**Crystals with the zinc-blende structure: band gaps**

This table collects 15 crystals with the zinc-blende structure together with their band gaps. The values come from calculations with r2SCAN, run in GPAW 26.7.0. Before these calculations, the crystal structures had been relaxed with a different method, PBEsol. One column is different from the rest: the mean atomic mass follows from the formula and is not a calculated result.

| crystal | mean atomic mass (u) | band gap (eV) |
|---|---|---|
| SnP | 74.8 | 0.000 |
| MoC | 54.0 | 0.000 |
| ZnSe | 72.2 | 1.939 |
| AlAs | 51.0 | 1.818 |
| ZnS | 48.7 | 2.786 |
| SnC | 65.4 | 1.059 |
| TiC | 29.9 | 0.673 |
| ZnO | 40.7 | 1.127 |
| CdS | 72.2 | 1.560 |
| WC | 97.9 | 0.000 |
| MgS | 28.2 | 4.181 |
| BP | 20.9 | 1.403 |
| WP | 107.4 | 0.000 |
| HgTe | 164.1 | 0.000 |
| GeSn | 95.7 | 0.000 |

Look at the series ZnO 1.127 eV, ZnS 2.786 eV, ZnSe 1.939 eV. Only one element is swapped, each time for the next one down its group, yet the band gap does not move in one direction throughout. There is a tendency here: a larger band gap usually goes along with a lower mean atomic mass. ZnSe and TiC go against this. With 1.939 eV, ZnSe has the larger band gap (for TiC it is 0.673 eV), but the mean atomic mass of ZnSe, 72.2 u, is higher than that of TiC, 29.9 u.